The values below are calculated, not measured. They give the band gap, mean nearest-neighbour distance and ionisation energy of 14 films that contain oxygen, from PBEsol runs in VASP.

```
crystal	crystal structure	film	band gap (eV)	mean nearest-neighbour distance (Å)	ionisation energy (eV)
Au2O3(010)	Fdd2	9.6 Å	0.20	1.97	6.54
La2FeS2O2(010)	C2/m	3.9 Å	0.26	2.12	3.10
SnO2(110)	rutile	16.8 Å	0.71	2.04	7.41
AlGaIn2O6(11-20)	R-3	10.5 Å	1.44	1.93	6.64
ZnSnO3(001)	C2/m	15.1 Å	1.72	1.97	7.74
BaTa2O6(100)	Pbam	6.1 Å	2.82	1.99	5.69
SnSiO4(100)	I-4	8.0 Å	3.01	1.68	8.43
SiGeO4(010)	P2_1/c	4.3 Å	3.16	1.74	8.69
LiScO2(001)	P4_12_12	9.9 Å	3.47	1.92	5.06
LiLa2TaO6(010)	P2_1/c	11.5 Å	3.49	2.03	5.63
NaReO4(101)	I4_1/a	9.8 Å	3.71	1.86	7.13
LuTaO4(010)	P2/c	5.4 Å	4.60	1.94	7.77
LiBO2(010)	P2_1/c	8.7 Å	5.26	1.49	6.42
BeO(10-10)	wurtzite	9.3 Å	5.73	1.59	7.09
```

- As a rule, the mean nearest-neighbour distance is smaller where the band gap is larger. The rule does not always hold.
- Among the departures from this tendency is LiLa2TaO6(010). Its band gap of 3.49 eV exceeds the 1.44 eV of AlGaIn2O6(11-20), whereas its mean nearest-neighbour distance (2.03 Å) is larger than the 1.93 Å found for AlGaIn2O6(11-20).
- LuTaO4(010) and SnSiO4(100) also break the trend. The band gap of LuTaO4(010) is larger, at 4.60 eV against 3.01 eV. But the mean nearest-neighbour distance of LuTaO4(010) is larger, at 1.94 Å against 1.68 Å.